**Table of maximum atomic spin moment and density of states near the Fermi level for crystals of space group P4/mmm that contain nickel**

The maximum atomic spin moment and density of states near the Fermi level listed here for 12 crystals of space group P4/mmm that contain nickel are calculated values (PBEsol, FLEUR). Relaxation of the structures had been done earlier, with PBE. Mean atomic masses come from the chemical formulas, not from the calculations.

| crystal | max. spin moment of an atom (μB) | mean atomic mass (u) | DOS within 0.2 eV of the Fermi level (states/eV per atom) |
|---|---|---|---|
| NiAg2Ru | 0.00 | 93.88 | 1.50 |
| Al2CoNi | 0.50 | 42.90 | 0.50 |
| NiPd | 0.80 | 82.56 | 1.70 |
| Co3NiCu4 | 1.72 | 61.21 | 1.12 |
| BeFeNi2 | 2.61 | 45.56 | 0.53 |
| Fe6NiCu | 2.63 | 57.16 | 0.95 |
| Fe2Co2NiPd | 2.76 | 65.78 | 0.92 |
| Fe3Co2Ni | 2.81 | 57.35 | 1.07 |
| Fe2Ni5Cu3 | 2.85 | 59.58 | 1.02 |
| Fe2Ni5Pt3 | 2.85 | 99.04 | 1.15 |
| MnNi | 3.46 | 56.82 | 0.73 |
| Mn3Fe2Ni5 | 3.51 | 57.00 | 0.95 |

The table shows no clear relation between density of states near the Fermi level and maximum atomic spin moment.